### Crystals of space group P6/mmm: elastic constant C11 and mean nearest-neighbour distance

For 11 crystals of space group P6/mmm, the elastic constant C11 and mean nearest-neighbour distance were calculated with PBE, using VASP, and are given in the following table. No calculation enters the mean atomic mass, which is given by the formula of each crystal.

| crystal | mean atomic mass (u) | C11 (GPa) | mean nearest-neighbour distance (Å) |
|---|---|---|---|
| HfB2 | 67 | 598.00 | 2.0487 |
| YH2Cl | 32 | 114.44 | 2.3269 |
| CaCu5 | 60 | 130.51 | 2.5842 |
| Nb | 93 | 252.40 | 2.6789 |
| Li3P | 13 | 78.47 | 2.4505 |
| ZrB2 | 38 | 565.44 | 2.0699 |
| HgBi2 | 206 | 63.17 | 3.2916 |
| ZnBe5 | 18 | 223.70 | 2.1976 |
| Ti | 48 | 195.92 | 2.7022 |
| HfBe5 | 37 | 256.66 | 2.2343 |
| NbB2 | 38 | 592.52 | 2.0184 |

Crystals with a larger mean nearest-neighbour distance tend to have a lower elastic constant C11. The tendency does not hold for Nb and YH2Cl. With a mean nearest-neighbour distance of 2.6789 Å, Nb exceeds YH2Cl (2.3269 Å), but the elastic constant C11 of Nb, 252.40 GPa, is higher than that of YH2Cl, 114.44 GPa.